We calculated mean nearest-neighbour distance and surface energy for 15 films with (10-10) faces. The method was SevenNet-0 and the program was SevenNet 0.13.0. The results are collected in the table below.

| crystal | crystal structure | film | mean nearest-neighbour distance (Å) | surface energy (J/m²) |
|---|---|---|---|---|
| Ni3Sn(10-10) | P6_3/mmc | 9.1 Å | 2.49 | 1.079 |
| Zr2CO(10-10) | R-3m | 5.7 Å | 2.14 | 2.096 |
| Co(10-10) | hcp | 12.8 Å | 2.46 | 2.022 |
| InN(10-10) | wurtzite | 6.1 Å | 2.09 | 1.059 |
| FePt(10-10) | R-3m | 5.5 Å | 2.53 | 1.778 |
| Li5Al4(10-10) | P-3m1 | 7.7 Å | 2.70 | 0.790 |
| NbN(10-10) | NiAs type | 5.2 Å | 2.14 | 1.449 |
| Hf2S(10-10) | P6_3/mmc | 5.9 Å | 2.59 | 1.523 |
| GaAs(10-10) | wurtzite | 10.5 Å | 2.45 | 0.485 |
| CrPdSb2(10-10) | P-3m1 | 14.1 Å | 2.72 | 0.577 |
| Si2GeC(10-10) | P6_3mc | 14.7 Å | 2.02 | 0.383 |
| AgAu(10-10) | R-3m | 5.9 Å | 2.82 | 0.823 |
| CoIr(10-10) | NiAs type | 4.6 Å | 2.44 | 1.638 |
| VP(10-10) | NiAs type | 8.0 Å | 2.35 | 1.378 |
| CoSe(10-10) | NiAs type | 6.2 Å | 2.38 | 0.326 |

Put the mean nearest-neighbour distance column next to the surface energy column and no pattern appears. In this set there is no clear link between them. Zr2CO(10-10) has the highest surface energy in the table, 2.096 J/m². At the other end, CoSe(10-10) has the lowest surface energy, 0.326 J/m². Although Co(10-10) and GaAs(10-10) agree closely in mean nearest-neighbour distance (2.46 Å against 2.45 Å), they differ clearly in surface energy. The values are 2.022 J/m² and 0.485 J/m².